This entry records the minimum direct gaps of 13 crystals of space group P6_3/mmc that contain oxygen. The values came from HSE06 calculations run in VASP. The calculations started from structures already relaxed with PBE. The mean atomic mass in the table was not calculated in these runs. It follows from the formula.

```
crystal  minimum direct gap (eV)  mean atomic mass (u)
AlAuO2                     2.751                    64
Na2O                       2.893                    21
GaInO3                     3.143                    47
SnO2                       3.159                    50
SrTiO3                     3.221                    37
ScInO3                     3.701                    42
AlAgO2                     3.939                    42
AlInO3                     4.087                    38
GeO2                       4.546                    35
MgO                        4.868                    20
YScO3                      4.923                    36
LiAlO2                     5.471                    16
SiO2                       7.106                    20
```

- The table showed a tendency for the minimum direct gap to be smaller in crystals whose mean atomic mass was higher.
- AlAgO2 and Na2O were one exception. Although AlAgO2 had the higher mean atomic mass (42 u, against 21 u for Na2O), its minimum direct gap of 3.939 eV was larger than the 2.893 eV of Na2O.
- Down the group, step by step, the minimum direct gap went down without exception: SiO2 7.106 eV, GeO2 4.546 eV, SnO2 3.159 eV.
- At the top of the range for minimum direct gap stood SiO2 with 7.106 eV, and at the bottom stood AlAuO2 with 2.751 eV.